The table below gives the distance to the site's neighbours and maximum gap near the Fermi level of 12 point defects in crystals that contain sulfur, calculated with r2SCAN in the unnamed code.

<table>
<tr><th>crystal</th><th>crystal structure</th><th>defect</th><th>mean distance to neighbours (Å)</th><th>max. gap near the Fermi level (eV)</th></tr>
<tr><td>Bi2Sb2Te2SeS3</td><td>–</td><td>25% Si, sheet</td><td>2.15</td><td>0.459</td></tr>
<tr><td>Cu2ZnSnS4</td><td>I-42m</td><td>Be-doped, cell of 32 atoms</td><td>2.17</td><td>0.328</td></tr>
<tr><td>Ga2TeS2</td><td>I4_1md</td><td>Se-doped, cell of 30 atoms</td><td>2.37</td><td>2.438</td></tr>
<tr><td>PtS</td><td>P4_2/mmc</td><td>Ge-doped, cell of 32 atoms</td><td>2.38</td><td>0.278</td></tr>
<tr><td>CuIrGeS4</td><td>Imma</td><td>Al-doped, cell of 28 atoms</td><td>2.40</td><td>0.803</td></tr>
<tr><td>ZnS</td><td>P6_3mc</td><td>4.17% Hg</td><td>2.51</td><td>2.429</td></tr>
<tr><td>SnS2</td><td>Fd-3m</td><td>12.5% Au</td><td>2.51</td><td>0.518</td></tr>
<tr><td>CuSbS2</td><td>Pnma</td><td>In-doped, cell of 32 atoms</td><td>2.52</td><td>0.575</td></tr>
<tr><td>WMoS4</td><td>–</td><td>Se-doped, sheet, cell of 36 atoms</td><td>2.54</td><td>1.757</td></tr>
<tr><td>MgCd4Te4S</td><td>Cm</td><td>As-doped, cell of 50 atoms</td><td>2.59</td><td>1.281</td></tr>
<tr><td>CuAgHgSnS4</td><td>I-4</td><td>Bi-doped, cell of 32 atoms</td><td>2.64</td><td>0.311</td></tr>
<tr><td>CuInS2</td><td>I-42d</td><td>Sb-doped, cell of 32 atoms</td><td>2.65</td><td>0.414</td></tr>
</table>

The largest distance to the site's neighbours in the table belongs to Sb-doped CuInS2 (2.65 Å). The smallest distance to the site's neighbours belongs to Bi2Sb2Te2SeS3 with 25% Si (2.15 Å). No clear relationship between the distance to the site's neighbours and the maximum gap near the Fermi level emerges from this table. Comparing ZnS with 4.17% Hg with In-doped CuSbS2 shows that similar distances to the site's neighbours (2.51 Å, 2.52 Å) can coexist with quite different maximum gaps near the Fermi level (2.429 eV, 0.575 eV).